**Crystals of space group Pmm2: formation energy, band gap and maximum zone-centre phonon frequency without LO shift**

rVV10 calculations in the unnamed code gave the formation energy, band gap and maximum zone-centre phonon frequency without LO shift listed here for 10 crystals of space group Pmm2.

| crystal | formation energy (eV/atom) | band gap (eV) | max. phonon at Γ, no LO shift (cm⁻¹) |
|---|---|---|---|
| Ba2NbBiO6 | −2.59 | 1.44 | 728.4 |
| Cd4Te2SeS | −0.37 | 0.00 | 216.5 |
| WMo3Te8 | −0.13 | 0.72 | 271.5 |
| Mo3SnTe8 | −0.03 | 0.00 | 259.8 |
| Si7C9 | 0.73 | 0.00 | 1255.6 |
| Ca2NbBiO6 | −2.51 | 1.45 | 755.5 |
| NbPb2BiO6 | −1.81 | 1.26 | 775.9 |
| Sr2NbBiO6 | −2.56 | 1.41 | 727.2 |
| TaSn2BiO6 | −1.83 | 1.50 | 812.4 |
| PtMo3Te8 | −0.10 | 0.00 | 264.4 |

With one element replaced by the next in its group, the band gap follows no single direction: Ca2NbBiO6 1.45 eV, Sr2NbBiO6 1.41 eV, Ba2NbBiO6 1.44 eV. In most cases, a crystal with a larger band gap has a lower formation energy. TaSn2BiO6 and Ba2NbBiO6 are an exception. With 1.50 eV against 1.44 eV, TaSn2BiO6 has the larger band gap, yet its formation energy of −1.83 eV/atom is higher than the −2.59 eV/atom of Ba2NbBiO6. The 5 crystals that contain oxygen have a mean band gap of 1.41 eV, the others one of 0.14 eV.